**Maximum atomic spin moment, Fermi velocity and degree of spin polarisation near the Fermi level for crystals that contain cobalt**

The table lists the maximum atomic spin moment, Fermi velocity and degree of spin polarisation near the Fermi level of 8 crystals that contain cobalt, calculated with optB88-vdW in SIESTA. The structures used here were first relaxed with PBE.

```
crystal,structure,max. spin moment of an atom (μB),mean Fermi velocity (×10⁵ m/s),degree of spin polarisation (%)
Cr2GaCo,Heusler,2.244,1.8,60.48
AlCo2Ag,P-6m2,0.882,2.2,49.53
CoRu,Cmmm,1.619,3.3,22.55
Co2RhRu,P4/mmm,1.041,3.3,18.65
Al2CoRh,P4/mmm,0.203,3.5,18.41
TiCo2Ag,P-6m2,0.537,3.1,5.79
AlCoRuGe,P4mm,0.378,3.7,3.10
AlCoRuSn,P4mm,0.406,3.8,1.11
```

A higher Fermi velocity mostly goes with a lower degree of spin polarisation near the Fermi level in this table. Compare CoRu and TiCo2Ag: Fermi velocity 3.3 ×10⁵ m/s against 3.1 ×10⁵ m/s, degree of spin polarisation near the Fermi level 22.55 % against 5.79 %. Despite the higher Fermi velocity, CoRu has the higher degree of spin polarisation near the Fermi level. Of the listed crystals, 4 contain ruthenium. Their mean Fermi velocity is 3.5 ×10⁵ m/s, against 2.6 ×10⁵ m/s for the remainder. For AlCoRuSn the Fermi velocity is 3.8 ×10⁵ m/s, the highest Fermi velocity listed. For Cr2GaCo it is 1.8 ×10⁵ m/s, the lowest Fermi velocity listed.